# Results of a calculation of substitution energy, change in volume per atom and density of states near the Fermi level for lithium-doped crystals

For this numerical experiment the substitution energy, change in volume per atom and density of states near the Fermi level of 6 lithium-doped crystals were calculated with HSE06, using the unnamed code, and the results are collected in the following table.

```
crystal    crystal structure                      defect  substitution energy (eV)  change in volume (%)  DOS within 0.4 eV of the Fermi level (states/eV per atom)
Ba3Al3Ga2           P6_3/mmc  Li-doped, cell of 32 atoms                     1.330                  0.97                                                       0.37
Cu3Ge               P6_3/mmc  Li-doped, cell of 24 atoms                    -0.509                  0.10                                                       0.22
BaMg2Ge2              I4/mmm  Li-doped, cell of 25 atoms                    -0.049                 -0.50                                                       0.19
W                        bcc  Li-doped, cell of 32 atoms                     1.875                 -0.64                                                       0.32
CoPtO2                  R-3m  Li-doped, cell of 28 atoms                     0.575                 -0.93                                                       0.20
Sr2Cu3O5                Cmmm  Li-doped, cell of 40 atoms                    -2.186                 -1.12                                                       0.15
```

Within the table, Li-doped W has the highest substitution energy, at 1.875 eV, while Li-doped Sr2Cu3O5 has the lowest, at -2.186 eV. Crystals with a higher density of states near the Fermi level tend to have a higher substitution energy as well, although the trend is not strict. One pair that departs from this trend is Li-doped Ba3Al3Ga2 and Li-doped W. Although the density of states near the Fermi level of Li-doped Ba3Al3Ga2 is higher (0.37 states/eV per atom compared with 0.32 states/eV per atom), its substitution energy of 1.330 eV is lower than the 1.875 eV found for Li-doped W. All defects considered are neutral, with energies given for atoms exchanged with the pure elements.